Calculated shear modulus, transverse speed of sound and volume per atom of crystals that contain barium

Here you find 10 crystals that contain barium with their shear modulus, transverse speed of sound and volume per atom, each calculated with SevenNet-0+D3(BJ) in SevenNet 0.13.0.

```
crystal	shear modulus (GPa)	transverse speed of sound (km/s)	volume per atom (Å³)
BaSrF4 (Imma)	24.8	2.348	18.5
Ba4Zr2HfPbO12 (I4/mmm)	83.2	3.412	15.2
Ba3Zr2HfO9 (P4/mmm)	94.3	3.729	15.0
BaSrZr2O6 (Fm-3m)	90.4	4.010	14.9
Ba2TaAsO6 (Fm-3m)	62.2	2.938	14.4
Ba2TiPbO6 (P4/mmm)	79.8	3.330	14.4
Ba2ScNbO6 (Fm-3m)	85.1	3.783	14.2
BaSrZrTiO6 (F-43m)	87.8	3.952	13.6
BaSrHfTiO6 (Pmmm)	98.6	3.808	13.4
BaLiF3 (cubic perovskite)	38.5	2.735	13.0
```

Of all entries, BaSrHfTiO6 shows the highest shear modulus (98.6 GPa) and BaSrF4 the lowest (24.8 GPa). In general, a higher transverse speed of sound goes with a higher shear modulus in this table. BaSrZr2O6 does not fit this tendency: its transverse speed of sound is higher than that of BaSrHfTiO6 (4.010 km/s against 3.808 km/s), yet its shear modulus is lower, 90.4 GPa against 98.6 GPa. If you average the shear modulus over the 3 crystals that contain hafnium, you get 92.0 GPa. For the remaining crystals you get 66.9 GPa.